For 14 crystals that contain magnesium, the effective hole mass, effective electron mass and formation energy given below were calculated with r2SCAN+D3(BJ) in VASP.

| crystal | structure | hole mass (mₑ) | electron mass (mₑ) | formation energy (eV/atom) |
|---|---|---|---|---|
| MgH2O2 | P-3m1 | 1.3 | 0.451 | −1.9334 |
| MgSn3O4 | P4mm | 0.9 | 0.461 | −1.6895 |
| MgSn5O6 | Cm | 0.8 | 0.330 | −1.6094 |
| MgZnI4 | P2/m | 0.7 | 0.525 | −1.1359 |
| MgCd2SnO4 | Amm2 | 0.7 | 0.378 | −1.5648 |
| MgSnO2 | P4/nmm | 0.7 | 0.538 | −2.0163 |
| MgZn2CdO4 | Amm2 | 0.7 | 0.231 | −1.8115 |
| MgGeN2 | Pna2_1 | 0.6 | 0.262 | −0.8213 |
| Mg3PbSe2S2 | Cmmm | 0.5 | 0.329 | −1.2918 |
| MgZnSe2 | P3m1 | 0.4 | 0.163 | −1.1266 |
| Mg3P2 | P-3m1 | 0.4 | 0.337 | −0.7982 |
| Mg2In2Te2S3 | P-3m1 | 0.3 | 0.323 | −1.0069 |
| MgPbP2 | I-42d | 0.2 | 0.106 | −0.1986 |
| CaMg2Bi2 | P-3m1 | 0.2 | 0.292 | −0.6789 |

The 6 crystals that contain oxygen have a mean effective hole mass of 0.8 mₑ, the others one of 0.4 mₑ. The formation energy broadly decreases as the effective hole mass increases across the table. Compared with MgSnO2, MgSn3O4 has a larger effective hole mass (0.9 mₑ against 0.7 mₑ) but a higher formation energy (−1.6895 eV/atom against −2.0163 eV/atom), contrary to the trend. The calculations leave open whether each of these crystals can be made, and several exist only as theoretical structures.